### Crystals that contain hafnium: band gaps

Below are the band gaps of 8 crystals that contain hafnium. They were calculated, not measured. The method was r2SCAN, and the program was GPAW 26.7.0. Unlike the other columns, the mean atomic mass is fixed by the formula.

\begin{tabular}{lrr}
\hline
crystal & band gap (eV) & mean atomic mass (u) \\
\hline
ZrHf2NbO8 (C222) & 0.000 & 55.8 \\
Hf3TiN4 (Pm-3m) & 0.000 & 79.9 \\
ZrHfN (Pm) & 0.000 & 94.6 \\
HfW2MoSi5 (Cm) & 0.000 & 86.9 \\
HfSi2C3 (Cmc2\_1) & 0.547 & 45.1 \\
HfMoN2O2 (C2/m) & 0.935 & 55.7 \\
ZrHfSn2S8 (C222) & 1.145 & 63.6 \\
Ca4HfN4 (P-1) & 1.610 & 43.9 \\
\hline
\end{tabular}

The band gap and the mean atomic mass tend to move in opposite directions. This holds for most entries. An exception appears with ZrHfSn2S8 and HfSi2C3. With 1.145 eV, ZrHfSn2S8 has the larger band gap, while HfSi2C3 has 0.547 eV. The mean atomic mass of ZrHfSn2S8, 63.6 u, is higher than the 45.1 u of HfSi2C3.